Here we look at 7 crystals of space group P4/nmm that contain fluorine. Their mean nearest-neighbour distance, lattice parameter c and band gap, given in the table, come from calculations with LDA carried out in GPAW.

<table>
<tr><th>crystal</th><th>mean nearest-neighbour distance (Å)</th><th>c (Å)</th><th>band gap (eV)</th></tr>
<tr><td>BaIF</td><td>2.9305</td><td>7.69</td><td>3.7</td></tr>
<tr><td>BaBrF</td><td>2.8472</td><td>7.26</td><td>4.6</td></tr>
<tr><td>SrBrF</td><td>2.6879</td><td>7.13</td><td>4.9</td></tr>
<tr><td>BaAgSF</td><td>2.5969</td><td>9.07</td><td>1.4</td></tr>
<tr><td>SrZnSbF</td><td>2.5677</td><td>9.17</td><td>0.0</td></tr>
<tr><td>BaCuSeF</td><td>2.5282</td><td>8.96</td><td>1.3</td></tr>
<tr><td>BaCuSF</td><td>2.4689</td><td>8.90</td><td>1.4</td></tr>
</table>

Broadly speaking, the crystals with a larger lattice parameter c are those with a smaller band gap, though the link is a tendency rather than a rule. One exception is BaAgSF compared with BaCuSeF. Its lattice parameter c of 9.07 Å exceeds the 8.96 Å of BaCuSeF, while its band gap of 1.4 eV is larger than the 1.3 eV of BaCuSeF. The lattice parameter c is largest for SrZnSbF, at 9.17 Å, and smallest for SrBrF, at 7.13 Å. We expect the band gaps from LDA to be somewhat smaller than measured ones, as is usually the case.